**Density of states near the Fermi level and distance to the site's neighbours of point defects in crystals that contain silicon: calculated values**

This table holds calculated density of states near the Fermi level and distance to the site's neighbours for 21 point defects in crystals that contain silicon. The calculations used PBEsol and were run in VASP.

\begin{tabular}{lrrrr}
\hline
crystal & crystal structure & defect & DOS within 0.4 eV of the Fermi level (states/eV per atom) & mean distance to neighbours (Å) \\
\hline
Pt2SiGe & Pmn2\_1 & Al-doped, cell of 32 atoms & 0.25 & 2.653 \\
YRu2Si2 & I4/mmm & Zr-doped, cell of 25 atoms & 0.51 & 3.175 \\
CaSiGe & R3m & 6.25\% Sb & 0.28 & 2.626 \\
TiSi & Cmmm & Sb-doped, cell of 32 atoms & 0.62 & 2.845 \\
BaMg4Si3 & P4/mmm & 16.7\% Ge & 0.19 & 2.478 \\
Co3NiSi4 & R3 & 6.25\% Al & 0.33 & 2.552 \\
Co2NiRuSi8 & P4/mmm & Zn-doped, cell of 24 atoms & 0.29 & 2.480 \\
CoNi3Si8 & Pm-3m & Zn-doped, cell of 24 atoms & 0.28 & 2.438 \\
WMoSi4 & P2\_1/m & 6.25\% Bi & 0.18 & 2.749 \\
Nb2MoSi6 & C222 & 25\% Ta & 0.31 & 2.672 \\
PdPt3Si4 & Amm2 & 8.33\% Co & 0.14 & 2.382 \\
Si3Ge2C & P3m1 & Bi-doped, cell of 24 atoms & 0.19 & 2.576 \\
TaSi2 & P6\_222 & In-doped, cell of 27 atoms & 0.30 & 2.901 \\
Si2GeC & P-4m2 & 12.5\% B & 0.21 & 2.040 \\
Pd2Si & I4/mmm & Au-doped, +1.5\% biaxial strain in the (001) plane, cell of 24 atoms & 0.44 & 2.707 \\
Ni3Pd3Si2Ge & P-6 & 16.7\% In & 0.33 & 2.534 \\
TiNi2PdSi4 & Pm & 6.25\% Al & 0.57 & 2.716 \\
Si & I4\_1/amd & Pb-doped, cell of 32 atoms & 0.35 & 2.860 \\
NiSi & Pnma & 12.5\% Ga, −0.5\% biaxial strain in the (001) plane & 0.26 & 2.468 \\
Zr2Si & I4/mcm & 25\% Ta & 0.46 & 3.129 \\
Si2GeSnC2 & P3m1 & 25\% As & 0.15 & 2.044 \\
\hline
\end{tabular}

Of the crystals in the table, Sb-doped TiSi has the highest density of states near the Fermi level, at 0.62 states/eV per atom, and PdPt3Si4 with 8.33% Co has the lowest density of states near the Fermi level, at 0.14 states/eV per atom. Where the density of states near the Fermi level is higher, the distance to the site's neighbours is mostly larger too. The tendency does not hold for Zn-doped Co2NiRuSi8 and WMoSi4 with 6.25% Bi. With 0.29 states/eV per atom against 0.18 states/eV per atom, Zn-doped Co2NiRuSi8 has the higher density of states near the Fermi level, but its distance to the site's neighbours, 2.480 Å, is smaller than that of WMoSi4 with 6.25% Bi, 2.749 Å. I found a further exception in Zn-doped CoNi3Si8 and Bi-doped Si3Ge2C. The density of states near the Fermi level of Zn-doped CoNi3Si8 is higher (0.28 states/eV per atom versus 0.19 states/eV per atom for Bi-doped Si3Ge2C), but its distance to the site's neighbours is smaller than that of Bi-doped Si3Ge2C (2.438 Å versus 2.576 Å).